Comparing mean nearest-neighbour distance and formation energy among crystals that contain hafnium

Here we look at 11 crystals that contain hafnium. Their mean nearest-neighbour distance and formation energy, as listed below, are results of calculations with SOGGA, performed in VASP. The mean atomic mass given in the table is not a result of the calculations. It follows directly from the chemical formula.

| crystal | mean nearest-neighbour distance (Å) | formation energy (eV/atom) | mean atomic mass (u) |
|---|---|---|---|
| Hf3SiO8 (Immm) | 1.91 | -3.269 | 57.6 |
| HfSe (NiAs type) | 2.69 | -1.226 | 128.7 |
| Hf3BN2 (Immm) | 2.28 | -1.581 | 95.7 |
| ScHfSn (P4/nmm) | 2.96 | -0.572 | 114.1 |
| ZrHfSiGeO8 (I-4m2) | 1.76 | -2.938 | 41.5 |
| HfTa3C4 (Pmmm) | 2.22 | -0.779 | 96.2 |
| Hf3AlN2 (Immm) | 2.23 | -0.970 | 98.4 |
| Ca3ZrHf2N6 (C2/m) | 2.28 | -1.706 | 54.4 |
| Hf3Si2 (P4/mbm) | 2.60 | -0.928 | 118.3 |
| Ca3Zr2HfN6 (C2/m) | 2.28 | -1.681 | 47.1 |
| HfSiO4 (I4_1md) | 1.81 | -3.024 | 45.1 |

Among these crystals, the formation energy is highest for ScHfSn and lowest for Hf3SiO8, with values of -0.572 eV/atom and -3.269 eV/atom respectively. There is a general tendency for the formation energy to be higher where the mean atomic mass is higher. Not every crystal fits this picture. For HfSe the mean atomic mass is 128.7 u, which is higher than the 96.2 u of HfTa3C4, but for HfTa3C4 the formation energy is -0.779 eV/atom, and that of HfSe, -1.226 eV/atom, is lower. It is useful to divide the table into two groups. For the 3 crystals that contain oxygen, the mean formation energy is -3.077 eV/atom. For the other crystals it is -1.180 eV/atom.